The table lists the density of states near the Fermi level, surface energy, work function and net spin moment per atom of 9 films with (001) faces, calculated with PBEsol in VASP.

```
crystal,crystal structure,film,DOS within 0.2 eV of the Fermi level (states/eV per atom),surface energy (J/m²),work function (eV),net moment per atom (μB)
Mn2AgPdAs2(001),P-4m2,6.5 Å,0.259,0.7,4.22,1.50
LiFeO2(001),I4_1/amd,8.1 Å,0.456,0.7,4.33,0.91
GdP(001),rock salt,8.5 Å,0.092,0.8,3.86,3.49
MnCu2Sn(001),Cmcm,6.5 Å,0.541,1.2,4.46,0.96
VO2(001),rutile,5.6 Å,0.490,1.2,4.82,0.33
Mn2CoO3(001),Immm,17.8 Å,0.633,1.5,3.82,1.92
NiAu(001),C2/m,17.1 Å,1.241,1.6,5.29,0.20
NiCu(001),C2/m,12.7 Å,1.172,2.2,4.67,0.06
Co3Ni2Pt(001),I4_1/amd,21.0 Å,1.223,2.8,4.80,1.17
```

- GdP(001) had the largest net spin moment per atom, at 3.49 μB, and NiCu(001) the smallest, at 0.06 μB.
- Crystals with a larger net spin moment per atom mostly had a smaller work function.
- Against this, VO2(001) had a larger net spin moment per atom than NiCu(001) (0.33 μB and 0.06 μB), while its work function was larger (4.82 eV and 4.67 eV).
- Co3Ni2Pt(001) and LiFeO2(001) formed a further exception. Co3Ni2Pt(001) had the larger net spin moment per atom (1.17 μB against 0.91 μB), yet its work function was larger (4.80 eV against 4.33 eV).
- The mean net spin moment per atom was 0.48 μB for the 3 crystals that contain nickel and 1.52 μB for all other entries.